The table lists the change in volume per atom, distance to the site's neighbours and maximum gap near the Fermi level of 11 point defects in crystals that contain selenium, as calculated with r2SCAN+rVV10 in the unnamed plane-wave code.

```
crystal      crystal structure                      defect  change in volume (%)  mean distance to neighbours (Å)  max. gap near the Fermi level (eV)
W2Se3S                      Cm                      25% Nb                   0.6                             2.55                                 1.0
HgSe                    P3_221  Pt-doped, cell of 24 atoms                  −3.3                             2.47                                 0.5
BeCd3Se2S2                Cmm2  Cu-doped, cell of 32 atoms                   1.1                             2.35                                 1.5
Pb3TeSeS                  P3m1  In-doped, cell of 24 atoms                  −1.1                             2.97                                 0.2
Pb7Se2S5                   P-1  Au-doped, cell of 28 atoms                  −1.8                             2.95                                 0.6
Ge2SeS                      Pm                    12.5% As                  −1.7                             2.51                                 0.9
AlGaCu2Se4                 I-4  As-doped, cell of 32 atoms                   0.0                             2.36                                 1.0
W4Te3Se5                    Pm   V-doped, cell of 24 atoms                  −0.7                             2.55                                 0.8
CdCuAgSnSe4                I-4  Cl-doped, cell of 40 atoms                   0.4                             2.71                                 0.4
W2TeSe3                   Imm2   V-doped, cell of 24 atoms                  −0.7                             2.50                                 0.8
SnSe2                CdI2 type  Ag-doped, cell of 27 atoms                  −2.9                             2.80                                 0.6
```

The maximum gap near the Fermi level ranges from 0.2 eV for In-doped Pb3TeSeS to 1.5 eV for Cu-doped BeCd3Se2S2. Where the maximum gap near the Fermi level is larger, the distance to the site's neighbours is usually smaller. This does not hold for W2Se3S with 25% Nb and Pt-doped HgSe. The maximum gap near the Fermi level of W2Se3S with 25% Nb is larger, 1.0 eV against 0.5 eV, while its distance to the site's neighbours is larger, 2.55 Å against 2.47 Å.